The table below lists the volume per atom and Fermi velocity of 17 crystals that contain antimony, calculated with PBE+D3(BJ) in GPAW 26.7.0.

```json
[
  {"crystal": "SnSbBr", "structure": "P3m1", "volume per atom (Å³)": 31.20, "mean Fermi velocity (×10⁵ m/s)": 4.0},
  {"crystal": "SnSb", "structure": "rock salt", "volume per atom (Å³)": 28.16, "mean Fermi velocity (×10⁵ m/s)": 13.7},
  {"crystal": "InSb", "structure": "P4/nmm", "volume per atom (Å³)": 27.35, "mean Fermi velocity (×10⁵ m/s)": 6.3},
  {"crystal": "Al2BiSb", "structure": "P4mm", "volume per atom (Å³)": 26.57, "mean Fermi velocity (×10⁵ m/s)": 4.7},
  {"crystal": "TaSbI", "structure": "P3m1", "volume per atom (Å³)": 25.72, "mean Fermi velocity (×10⁵ m/s)": 4.2},
  {"crystal": "NbSbI", "structure": "P3m1", "volume per atom (Å³)": 25.38, "mean Fermi velocity (×10⁵ m/s)": 3.5},
  {"crystal": "Ga2BiSb", "structure": "P4mm", "volume per atom (Å³)": 24.75, "mean Fermi velocity (×10⁵ m/s)": 6.0},
  {"crystal": "Al2SbP", "structure": "P-6m2", "volume per atom (Å³)": 24.14, "mean Fermi velocity (×10⁵ m/s)": 5.8},
  {"crystal": "HfSbCl", "structure": "P3m1", "volume per atom (Å³)": 23.12, "mean Fermi velocity (×10⁵ m/s)": 4.0},
  {"crystal": "PtSb2", "structure": "P-3m1", "volume per atom (Å³)": 22.91, "mean Fermi velocity (×10⁵ m/s)": 10.0},
  {"crystal": "TaSbBr", "structure": "P3m1", "volume per atom (Å³)": 22.85, "mean Fermi velocity (×10⁵ m/s)": 5.0},
  {"crystal": "CuSbSe2", "structure": "P4mm", "volume per atom (Å³)": 22.55, "mean Fermi velocity (×10⁵ m/s)": 9.2},
  {"crystal": "PtSb2", "structure": "I4/mmm", "volume per atom (Å³)": 21.71, "mean Fermi velocity (×10⁵ m/s)": 7.5},
  {"crystal": "NbSbCl", "structure": "P3m1", "volume per atom (Å³)": 21.48, "mean Fermi velocity (×10⁵ m/s)": 4.2},
  {"crystal": "GaSbAsN", "structure": "Pmm2", "volume per atom (Å³)": 19.25, "mean Fermi velocity (×10⁵ m/s)": 5.7},
  {"crystal": "TaSbF", "structure": "P3m1", "volume per atom (Å³)": 18.21, "mean Fermi velocity (×10⁵ m/s)": 5.9},
  {"crystal": "B2SbN", "structure": "Cmm2", "volume per atom (Å³)": 14.80, "mean Fermi velocity (×10⁵ m/s)": 6.5}
]
```

We see no consistent pattern linking Fermi velocity to volume per atom among these crystals. The Fermi velocity ranges from 3.5 ×10⁵ m/s for NbSbI to 13.7 ×10⁵ m/s for SnSb.